Change in volume per atom, density of states near the Fermi level and distance to the site's neighbours of point defects in crystals that contain tungsten

This table covers 13 point defects in crystals that contain tungsten. Its columns give the change in volume per atom, density of states near the Fermi level and distance to the site's neighbours. The numbers come from HSE06 calculations run in the unnamed code.

```
crystal   crystal structure                      defect  change in volume (%)  DOS within 0.4 eV of the Fermi level (states/eV per atom)  mean distance to neighbours (Å)
Ni4W                   I4/m  Pt-doped, cell of 30 atoms                   1.6                                                      0.527                             2.58
W                       bcc                    6.25% La                   3.2                                                      0.403                             2.81
WSi2                 I4/mmm  Mg-doped, cell of 48 atoms                   0.8                                                      0.169                             2.66
Ta4Ru3W              I4/mmm  Nb-doped, cell of 32 atoms                   0.0                                                      0.577                             2.75
Nb4WMo3              P4/mmm  Mn-doped, cell of 32 atoms                  −0.7                                                      0.569                             2.73
WB2                P6_3/mmc   V-doped, cell of 48 atoms                  −0.6                                                      0.216                             2.29
Ir3W               P6_3/mmc  Nb-doped, cell of 24 atoms                   0.4                                                      0.407                             2.74
W2B                  I4/mcm  Re-doped, cell of 24 atoms                  −0.4                                                      0.413                             2.75
Ta15W                 Pm-3m   V-doped, cell of 32 atoms                  −0.8                                                      1.046                             2.83
NbWSi2C4               P3m1   B-doped, cell of 32 atoms                   0.9                                                      0.243                             2.09
Rh3W               P6_3/mmc  Mo-doped, cell of 24 atoms                  −0.1                                                      0.551                             2.69
WB3                    R-3m                     12.5% V                  −1.0                                                      0.077                             2.29
WN                  WC type                     12.5% F                   3.9                                                      0.319                             2.37
```

The change in volume per atom and the density of states near the Fermi level do not follow each other in any clear way. Knowing one does not tell you the other in this table. Now split the table into two groups. 3 crystals contain boron. Their mean change in volume per atom is −0.7 %. The remaining crystals have a mean change in volume per atom of 0.9 %.